Crystals that contain niobium: density, volume per atom and formation energy

This entry gives density, volume per atom and formation energy for 15 crystals that contain niobium. The values come from PBE calculations in VASP. The column for mean atomic mass is not computed. It is taken from the chemical formula.

```
crystal           mean atomic mass (u)  density (g/cm³)  volume per atom (Å³)  formation energy (eV/atom)
Ta3NbC4 (C2/m)                      85           12.627                11.240                      -0.641
Ta3Nb4Ru7 (P4mm)                   116           11.978                16.061                      -0.258
Ta5NbV2C8 (P2/m)                    75           11.536                10.757                      -0.582
Ti2TaNbN4 (P2/m)                    53            8.654                10.208                      -1.359
NbAlAgRu (I-4m2)                    82            8.517                16.027                       0.004
TiNb3N4 (R-3m)                      48            7.567                10.495                      -1.187
ZrNbO2 (P-6)                        54            7.231                12.409                      -2.123
Nb2SiC (P-6m2)                      56            6.654                14.094                      -0.304
GdNbO4 (Cmmm)                       52            6.268                13.871                      -2.996
NbSe4 (P4/mcc)                      82            5.843                23.234                      -0.542
Nb2O5 (Pmm2)                        38            4.975                12.675                      -2.650
TiNbAl2 (P4/mmm)                    49            4.894                16.520                      -0.355
KNbSO2 (P4mm)                       39            3.431                18.980                      -2.020
NbVO5 (Pmc2_1)                      32            3.300                16.090                      -2.454
Mg4ScNbO8 (I-4)                     26            3.126                13.778                      -2.756
```

Density ranges from 3.126 g/cm³ for Mg4ScNbO8 to 12.627 g/cm³ for Ta3NbC4. Density and mean atomic mass tend to rise together. Where the density is higher, the mean atomic mass is mostly higher. Ti2TaNbN4 goes against this: its density is higher than that of NbSe4 (8.654 g/cm³ against 5.843 g/cm³), yet its mean atomic mass is lower (53 u against 82 u). The volume per atom of NbSe4 is 23.234 Å³, against 10.208 Å³ for Ti2TaNbN4. This is why NbSe4 is the less dense of the two, despite its heavier atoms. Mean density: 11.199 g/cm³ for the 4 crystals that contain tantalum, 5.619 g/cm³ for the rest.